### Comparison of sheets that contain oxygen by calculated mean nearest-neighbour distance and work function

The table reports mean nearest-neighbour distance and work function for 6 sheets that contain oxygen. These values were not measured but calculated, with r2SCAN+D3(BJ) in VASP.

```
crystal                              form  mean nearest-neighbour distance (Å)  work function (eV)
In2O     turned 180°, In over a deeper In                                 2.41                 4.3
TiBrO                        single layer                                 2.21                 4.8
TiClO                        single layer                                 2.12                 5.1
IrO2          parallel, O over a deeper O                                 2.02                 6.7
CuO2                             4 layers                                 1.92                 7.9
CoO2                         single layer                                 1.86                 8.1
```

The mean nearest-neighbour distance is largest for In2O (2.41 Å) and smallest for CoO2 (1.86 Å). When the crystals are sorted by work function, they appear in exactly the reverse order of that obtained by sorting by mean nearest-neighbour distance.